The table below lists the density, net spin moment per atom and mean nearest-neighbour distance of 6 crystals that contain tungsten, as calculated with PBEsol in the unnamed code.

| crystal | density (g/cm³) | net moment per atom (μB) | mean nearest-neighbour distance (Å) |
|---|---|---|---|
| VWO4 (Pmn2_1) | 7.4 | 0.2 | 1.93 |
| CoW7 (C2/m) | 18.4 | 0.2 | 2.69 |
| TaV2WO8 (Cmm2) | 7.8 | 0.2 | 1.94 |
| HfTiW2O8 (P2/m) | 8.8 | 0.0 | 1.98 |
| VWO5 (Amm2) | 6.0 | 0.1 | 1.86 |
| V2WO6 (P4_2/mnm) | 6.9 | 0.4 | 1.94 |

As a rule, though not without exceptions, the crystals with the larger mean nearest-neighbour distance are also those with the higher density. This does not hold for V2WO6 and VWO4. The mean nearest-neighbour distance is 1.94 Å for V2WO6 and 1.93 Å for VWO4, whereas the density is 6.9 g/cm³ for V2WO6 and 7.4 g/cm³ for VWO4, so that the density of V2WO6 is lower.